Below are 19 crystals of space group Pm-3n. Their density and volume per atom come from RPBE calculations run in VASP 6.6.1. Mean atomic masses are given for comparison. They follow from the formula and are not an output of the calculations.

```
crystal  density (g/cm³)  volume per atom (Å³)  mean atomic mass (u)
Cs                   1.7                 132.4                   133
Bi                  10.4                  33.4                   209
Sr                   2.5                  58.9                    88
W                   18.4                  16.6                   184
P                    3.5                  14.8                    31
B                    2.9                   6.2                    11
Ge                   5.9                  20.4                    73
Zn                   6.7                  16.1                    65
Tl                  10.0                  33.9                   204
As                   6.2                  20.1                    75
Mo                   9.8                  16.3                    96
Ba                   3.2                  70.2                   137
Ta                  15.8                  19.0                   181
Ga                   5.8                  20.1                    70
Ag                   9.3                  19.3                   108
Se                   6.1                  21.4                    79
Ni                   8.5                  11.4                    59
In                   6.4                  29.6                   115
Cu                   8.2                  12.8                    64
```

As a tendency, the crystals with the larger volumes per atom are also those with the higher mean atomic masses, with some exceptions. This does not hold for Sr against W. With 58.9 Å³ its volume per atom is larger than the 16.6 Å³ of W, but its mean atomic mass is lower: 88 u compared with 184 u. W and Mo have nearly the same volume per atom, 16.6 Å³ and 16.3 Å³, yet their mean atomic masses clearly differ: 184 u and 96 u.